Calculated minimum direct gaps of crystals of three elements

For this screening we calculated the minimum direct gaps of 19 crystals of three elements using HSE06 as implemented in VASP, and the results are collected in the table. All calculations start from structures relaxed earlier with PBEsol. Mean atomic masses are included for reference. They come from the formulas, not from the calculations.

| crystal | structure | minimum direct gap (eV) | mean atomic mass (u) |
|---|---|---|---|
| Sr3SbAs | Pm-3m | 0.8 | 91.91 |
| AlGa3Sb4 | R3m | 1.0 | 90.40 |
| HfTiS4 | P-4m2 | 1.1 | 59.10 |
| Zn2TeS | R3m | 1.3 | 72.60 |
| Cd5TeS4 | I-4m2 | 1.5 | 81.79 |
| Al5SbAs4 | I-4m2 | 1.9 | 55.64 |
| Al5In2As7 | I-4m2 | 1.9 | 63.50 |
| GaAl3As4 | P3m1 | 2.0 | 56.29 |
| B3SbAs2 | P3m1 | 2.4 | 50.67 |
| Mg4TeSe3 | Cm | 2.9 | 57.72 |
| AgBiO2 | C2/m | 2.9 | 87.21 |
| AlBiO3 | cubic perovskite | 3.0 | 56.79 |
| NaRhO2 | R-3m | 3.5 | 39.47 |
| TiGeO4 | I4_1/a | 4.3 | 30.75 |
| Li6SeS2 | I4/mmm | 4.4 | 20.53 |
| AlB3N4 | P-43m | 4.9 | 14.43 |
| NaNO3 | R-3c | 5.4 | 17.00 |
| ZrHf2O6 | P-3m1 | 5.4 | 60.47 |
| Si2SnO6 | C2 | 5.4 | 30.10 |

Averaged over the 7 crystals that contain oxygen, the minimum direct gap is 4.3 eV. For the others it is 2.2 eV. Crystals with a higher mean atomic mass mostly have a smaller minimum direct gap, though the trend is not strict. An exception to this trend shows up with ZrHf2O6 and B3SbAs2. Although ZrHf2O6 has the higher mean atomic mass of the two (60.47 u against 50.67 u), its minimum direct gap is larger, at 5.4 eV against 2.4 eV.